**Estimated Vickers hardness, mean nearest-neighbour distance and transverse speed of sound for a set of crystals that contain aluminium**

The table lists 8 crystals that contain aluminium with their estimated Vickers hardness, mean nearest-neighbour distance and transverse speed of sound. All values were calculated with PBE in VASP 6.6.1.

```
crystal,estimated Vickers hardness (GPa),mean nearest-neighbour distance (Å),transverse speed of sound (km/s)
AlGa2Sb3 (I-4m2),4.4,2.694,2.438
AlGaIn2As4 (P-42m),4.6,2.544,2.478
Al4Sb3P (P-43m),4.9,2.541,2.917
AlGaSbP (R3m),5.6,2.469,2.996
Al5As4P (Imm2),6.2,2.444,3.500
AlGaAsP (I2_12_12_1),6.7,2.417,3.426
Al2AsP (Pm),6.5,2.409,3.802
Al5GaAsP5 (Pmm2),7.0,2.390,4.061
```

Crystals with a larger mean nearest-neighbour distance mostly have a lower transverse speed of sound. There are exceptions. Compare Al5As4P and AlGaAsP: mean nearest-neighbour distance 2.444 Å and 2.417 Å, transverse speed of sound 3.500 km/s and 3.426 km/s. Here the crystal with the larger mean nearest-neighbour distance has the higher transverse speed of sound, against the trend. Of all crystals here, Al5GaAsP5 has the highest transverse speed of sound. Its value is 4.061 km/s. The lowest transverse speed of sound belongs to AlGa2Sb3, with 2.438 km/s.

The calculations say nothing about whether each crystal can be made. Some of them exist only on paper.